### Maximum atomic spin moment and change in volume per atom of point defects in crystals that contain cobalt

For 21 point defects in crystals that contain cobalt, the table gives the maximum atomic spin moment and change in volume per atom as calculated with r2SCAN using VASP.

| crystal | crystal structure | defect | max. spin moment of an atom (μB) | change in volume (%) |
|---|---|---|---|---|
| CoSb3 | Im-3 | Pt-doped, cell of 32 atoms | 0.25 | 2.1 |
| CoPtO2 | R-3m | 25% Cu | 0.78 | 1.6 |
| BaCoO3 | P6_3/mmc | 16.7% Sr | 0.80 | -1.5 |
| BeCo | CsCl type | Al-doped, cell of 32 atoms | 0.94 | 3.0 |
| CaCo2As2 | I4/mmm | Ni-doped, cell of 25 atoms | 1.01 | 0.1 |
| TaAlCo2 | Heusler | Cd-doped, cell of 32 atoms | 1.12 | 1.0 |
| TiCo2Sn | Heusler | Zn-doped, cell of 32 atoms | 1.17 | -1.6 |
| Co3Si | P6_3/mmc | Sn-doped, cell of 24 atoms | 1.46 | 8.6 |
| ZrCoBi | half-Heusler | 25% Fe | 1.81 | 1.4 |
| Co | fcc | 3.7% Hf | 1.94 | 3.0 |
| Co2Ir | P-3m1 | 25% Ni, −0.8% biaxial strain in the (0001) plane | 1.94 | -1.6 |
| Co2Cu | P2/m | 25% Pd | 1.97 | 3.2 |
| Co3S4 | Fd-3m | Fe-doped, cell of 28 atoms | 2.15 | 7.3 |
| HfCo2 | cubic Laves | Fe-doped, cell of 24 atoms | 2.45 | 0.5 |
| MgCr4CoO8 | F-43m | 6.25% N | 2.91 | -0.5 |
| Co7Rh3 | P3m1 | 14.3% Fe | 2.92 | 1.2 |
| Fe3Co5Pd2 | P3m1 | 16.7% Al | 2.99 | 0.8 |
| FeCo | CsCl type | Rh-doped, cell of 32 atoms | 3.06 | 1.3 |
| CoNiB | Ima2 | 25% Mn | 3.34 | 2.6 |
| CoPdO2 | R-3m | 25% Fe | 3.48 | -0.5 |
| MnFeCo3Ni3 | P4mm | 16.7% Pd | 3.55 | 3.2 |

No clear link between the change in volume per atom and the maximum atomic spin moment appears in these data. Averaged over the 4 crystals that contain oxygen, the change in volume per atom is -0.2 %, against 2.1 % for the rest.